**How point defects in crystals that contain gallium differ in maximum gap near the Fermi level and defect formation energy**

Here are 13 point defects in crystals that contain gallium, with their maximum gap near the Fermi level and defect formation energy as calculated with PBEsol using SIESTA.

<table>
<tr><th>crystal</th><th>crystal structure</th><th>defect</th><th>max. gap near the Fermi level (eV)</th><th>defect formation energy (eV)</th></tr>
<tr><td>GaInN2</td><td>R3m</td><td>Ga vacancy, cell of 27 atoms</td><td>0.33</td><td>7.167</td></tr>
<tr><td>Ga3SbAsP</td><td>Imm2</td><td>P-on-Sb antisite, cell of 30 atoms</td><td>0.44</td><td>−0.792</td></tr>
<tr><td>Ga3AlAs4</td><td>R3m</td><td>Al vacancy, cell of 31 atoms</td><td>0.46</td><td>3.552</td></tr>
<tr><td>AlGa3P4</td><td>P-43m</td><td>P-on-Ga antisite, cell of 32 atoms</td><td>0.61</td><td>2.673</td></tr>
<tr><td>Ga4SbAsP2</td><td>I-4</td><td>Sb-on-P antisite (site 2 of 2), cell of 32 atoms</td><td>0.76</td><td>0.890</td></tr>
<tr><td>Ga4As3P</td><td>P-43m</td><td>As-on-P antisite, cell of 32 atoms</td><td>0.87</td><td>0.132</td></tr>
<tr><td>MgGa4CdO8</td><td>F-43m</td><td>O vacancy (next to 3 Ga and 1 Mg), cell of 27 atoms</td><td>0.87</td><td>5.519</td></tr>
<tr><td>GaAl3As4</td><td>R3m</td><td>Al vacancy (site 3 of 3), −2% biaxial strain in the (0001) plane, cell of 31 atoms</td><td>0.94</td><td>3.556</td></tr>
<tr><td>SrGa2Se4</td><td>Cccm</td><td>Ga vacancy, cell of 27 atoms</td><td>1.00</td><td>3.784</td></tr>
<tr><td>GaIn3O6</td><td>R3</td><td>In vacancy (site 2 of 3), cell of 39 atoms</td><td>1.03</td><td>8.756</td></tr>
<tr><td>AlGaIn6N8</td><td>P3m1</td><td>N vacancy (site 1 of 4), cell of 31 atoms</td><td>1.11</td><td>2.501</td></tr>
<tr><td>Ga3AsP2</td><td>I-4m2</td><td>Ga vacancy (next to 2 As and 2 P), cell of 29 atoms</td><td>1.15</td><td>3.510</td></tr>
<tr><td>Ga2TeS2</td><td>I4_1md</td><td>S vacancy, cell of 29 atoms</td><td>1.49</td><td>2.214</td></tr>
</table>

Knowing the defect formation energy of a crystal here says little about its maximum gap near the Fermi level. Looking at maximum gap near the Fermi level alone, the S vacancy in Ga2TeS2 leads with 1.49 eV, and the Ga vacancy in GaInN2 trails with 0.33 eV. Take the Al vacancy in Ga3AlAs4 and the Al vacancy in GaAl3As4. Their defect formation energies almost coincide at 3.552 eV and 3.556 eV, but their maximum gaps near the Fermi level, 0.46 eV and 0.94 eV, are clearly apart. Only neutral defects are considered, and the energies count atoms as exchanged with the pure elements.